Point defects in crystals that contain oxygen: defect formation energy, gap between filled and empty levels and maximum shift of a host atom from calculations

For 8 point defects in crystals that contain oxygen we calculated the defect formation energy, gap between filled and empty levels and maximum shift of a host atom with PBE in VASP, and the table collects the results.

<table>
<tr><th>crystal</th><th>crystal structure</th><th>defect</th><th>defect formation energy (eV)</th><th>gap between filled and empty levels (eV)</th><th>max. shift of a host atom (Å)</th></tr>
<tr><td>Rb3AuO2</td><td>R-3c</td><td>Rb-on-Au antisite, cell of 24 atoms</td><td>1.4</td><td>1.55</td><td>0.7</td></tr>
<tr><td>LaZnPO</td><td>Pmmn</td><td>O interstitial, +0.5% biaxial strain in the (100) plane, cell of 33 atoms</td><td>−1.9</td><td>0.54</td><td>0.4</td></tr>
<tr><td>MgZnGeO4</td><td>I2_12_12_1</td><td>Ge vacancy, cell of 27 atoms</td><td>11.0</td><td>0.46</td><td>0.4</td></tr>
<tr><td>Li2NbCo3O8</td><td>P6_3mc</td><td>O vacancy (site 4 of 4), cell of 27 atoms</td><td>4.0</td><td>0.03</td><td>0.3</td></tr>
<tr><td>RbHf2AlS5O</td><td>Amm2</td><td>S vacancy (next to 1 Al), cell of 29 atoms</td><td>3.1</td><td>1.02</td><td>0.3</td></tr>
<tr><td>InGaZnO4</td><td>R3m</td><td>In-on-Ga antisite, cell of 28 atoms</td><td>1.3</td><td>1.02</td><td>0.2</td></tr>
<tr><td>CdNiO2</td><td>R-3m</td><td>O vacancy, cell of 31 atoms</td><td>2.6</td><td>0.00</td><td>0.1</td></tr>
<tr><td>TaNbO5</td><td>Pm</td><td>H interstitial, cell of 29 atoms</td><td>2.4</td><td>1.59</td><td>0.0</td></tr>
</table>

The maximum shift of a host atom spans from 0.0 Å for the H interstitial in TaNbO5 up to 0.7 Å for the Rb-on-Au antisite in Rb3AuO2. If you look for a relation between the maximum shift of a host atom and the defect formation energy here, you won't find a clear one. The defects are neutral, and their energies are for atoms exchanged with the pure elements.